### A table of effective hole mass, mean nearest-neighbour distance and effective electron mass for crystals that contain oxygen

For 9 crystals that contain oxygen, we calculated the effective hole mass, mean nearest-neighbour distance and effective electron mass using r2SCAN+rVV10 as implemented in VASP, and the results are collected here.

```json
[
  {"crystal": "LiInO2", "structure": "I4_1/amd", "hole mass (mₑ)": 0.95, "mean nearest-neighbour distance (Å)": 2.1699, "electron mass (mₑ)": 0.3},
  {"crystal": "AlGaO3", "structure": "Pnma", "hole mass (mₑ)": 1.78, "mean nearest-neighbour distance (Å)": 1.8303, "electron mass (mₑ)": 0.3},
  {"crystal": "LaLuAl2O6", "structure": "P-3m1", "hole mass (mₑ)": 2.02, "mean nearest-neighbour distance (Å)": 1.9358, "electron mass (mₑ)": 0.4},
  {"crystal": "Ca2SO", "structure": "P4/mmm", "hole mass (mₑ)": 0.77, "mean nearest-neighbour distance (Å)": 2.6605, "electron mass (mₑ)": 0.4},
  {"crystal": "CaLi2GeO4", "structure": "I-42m", "hole mass (mₑ)": 2.10, "mean nearest-neighbour distance (Å)": 1.8996, "electron mass (mₑ)": 0.5},
  {"crystal": "La2MgO4", "structure": "I4/mmm", "hole mass (mₑ)": 1.79, "mean nearest-neighbour distance (Å)": 2.1271, "electron mass (mₑ)": 0.5},
  {"crystal": "CrMoO6", "structure": "Amm2", "hole mass (mₑ)": 1.47, "mean nearest-neighbour distance (Å)": 1.6884, "electron mass (mₑ)": 0.9},
  {"crystal": "AgCNO", "structure": "Cm", "hole mass (mₑ)": 1.57, "mean nearest-neighbour distance (Å)": 1.4451, "electron mass (mₑ)": 0.9},
  {"crystal": "RuO4", "structure": "P-43n", "hole mass (mₑ)": 3.46, "mean nearest-neighbour distance (Å)": 1.6843, "electron mass (mₑ)": 2.2}
]
```

In this set, the mean nearest-neighbour distance spans 1.4451 Å (AgCNO) to 2.6605 Å (Ca2SO). Crystals with a larger effective electron mass tend to have a smaller mean nearest-neighbour distance. An exception appears for La2MgO4 and AlGaO3, where La2MgO4 has the larger effective electron mass (0.5 mₑ against 0.3 mₑ) but a larger mean nearest-neighbour distance (2.1271 Å against 1.8303 Å).